# Point defects in crystals that contain silicon: maximum shift of a host atom and outward shift of the neighbours

Below are GFN1-xTB values of maximum shift of a host atom and outward shift of the neighbours for 11 point defects in crystals that contain silicon, obtained with tblite.

```
crystal    crystal structure                                                                                                 defect  max. shift of a host atom (Å)  mean outward shift of neighbours (Å)
Si4PbC5                  R3m                                                      Pb-on-Si antisite (site 4 of 4), cell of 30 atoms                          0.265                                 0.262
SiSn                    Imm2                                                      Si-on-Sn antisite (site 2 of 3), cell of 30 atoms                          0.240                                -0.217
Si3GeSn2                  Cm                                                      Sn-on-Si antisite (site 4 of 6), cell of 24 atoms                          0.293                                 0.180
Si3Ge2Sn                P3m1                                                                    Si-on-Sn antisite, cell of 24 atoms                          0.225                                -0.173
Si4SnC5                  R3m                                                       C-on-Si antisite (site 3 of 4), cell of 40 atoms                          0.302                                -0.245
Si2GeN4                   Pm                                                      Si-on-Ge antisite (site 2 of 2), cell of 28 atoms                          0.115                                -0.106
SiGe4Sn                 Imm2                                                             Ge vacancy (site 2 of 4), cell of 29 atoms                          0.140                                -0.068
SiGe7                  P-42m                           Ge-on-Si antisite, −1.5% biaxial strain in the (001) plane, cell of 32 atoms                          0.026                                 0.025
Si6GeSn                P-42m                                      Sn-on-Si antisite (next to 1 Ge, 2 Si and 1 Sn), cell of 32 atoms                          0.200                                 0.186
Si5Ge5Sn2                 Cm                                                      Sn-on-Si antisite (site 1 of 5), cell of 36 atoms                          0.227                                 0.199
SiGe2                   P3m1  Si-on-Ge antisite (next to 3 Ge and 1 Si), +4.5% biaxial strain in the (0001) plane, cell of 24 atoms                          0.037                                -0.032
```

No clear trend links the outward shift of the neighbours to the maximum shift of a host atom for these crystals. Averaged over the 7 crystals that contain tin, the maximum shift of a host atom is 0.232 Å. The remaining crystals average 0.111 Å.